# Table of volume per atom and density for crystals of space group P4/nmm

Using the unnamed code with PBE, we calculated the volume per atom and density of 12 crystals of space group P4/nmm. Here are the numbers. The mean atomic mass is not a calculated result. It follows directly from the formula. With PBE, the calculated volumes are usually a bit larger than measured, and the densities correspondingly a bit lower.

```
crystal  mean atomic mass (u)  volume per atom (Å³)  density (g/cm³)
RuW2                    156.2                  15.7             16.6
AlAu2                   140.3                  18.1             12.9
PbB                     109.0                  19.8              9.1
In                      114.8                  28.1              6.8
Ga2As                    71.5                  19.9              6.0
GaAgP                    69.5                  19.4              6.0
Te2O                     90.4                  26.8              5.6
BSe2                     56.3                  17.3              5.4
RbSnTe                  110.6                  36.7              5.0
Sr2P                     68.7                  31.2              3.7
Mg2O                     21.5                  13.9              2.6
NaH                      12.0                  14.1              1.4
```

There is a tendency for a higher density to come with a higher mean atomic mass, with some exceptions. One exception is GaAgP compared with RbSnTe: GaAgP has the higher density of the two (6.0 g/cm³ against 5.0 g/cm³), yet its mean atomic mass is lower (69.5 u against 110.6 u). RbSnTe is the less dense of the two even though its atoms are heavier. The reason is that they take up more room, with a volume per atom of 36.7 Å³ against 19.4 Å³ for GaAgP. Looking at the density, RuW2 comes out on top with 16.6 g/cm³, and NaH comes last with 1.4 g/cm³.